Calculated lattice parameter a, band gap and density for crystals of space group P3m1 that contain sulfur

For 12 crystals of space group P3m1 that contain sulfur the lattice parameter a, band gap and density were computed with PW91, using SIESTA, and the results are listed below. The mean atomic mass is listed for reference. It is fixed by the formula rather than computed. One thing to be aware of is that PW91 band gaps are usually smaller than measured band gaps. Measured volumes are usually a little smaller than those from PW91, so its densities are usually slightly too low.

```
crystal  a (Å)  band gap (eV)  mean atomic mass (u)  density (g/cm³)
Mg8SeS7  4.092          2.670                    31            2.145
Mg4As2S  4.462          0.000                    40            2.357
Mg3SeS2  4.124          2.665                    36            2.408
Mg3ZnS4  4.004          2.763                    33            2.443
Zn8SeS7  3.859          1.627                    52            4.208
CdZnS2   4.025          1.429                    60            4.314
Zn2SeS   3.938          1.513                    60            4.640
Cd8SeS7  4.191          0.761                    75            4.793
ZnHgS2   4.028          0.661                    83            5.941
CdHgS2   4.217          0.460                    94            6.037
CdHgSeS  4.329          0.000                   106            6.116
Hg3SeS2  4.303          0.000                   124            7.296
```

The mean atomic mass and the band gap broadly run in opposite directions here. A higher mean atomic mass usually means a smaller band gap, though not in every case. Cd8SeS7 goes against this. Its mean atomic mass is higher than that of Mg4As2S (75 u against 40 u), yet its band gap is larger (0.761 eV against 0.000 eV). The mean band gap is 0.280 eV for the 4 crystals that contain mercury and 1.678 eV for all the others.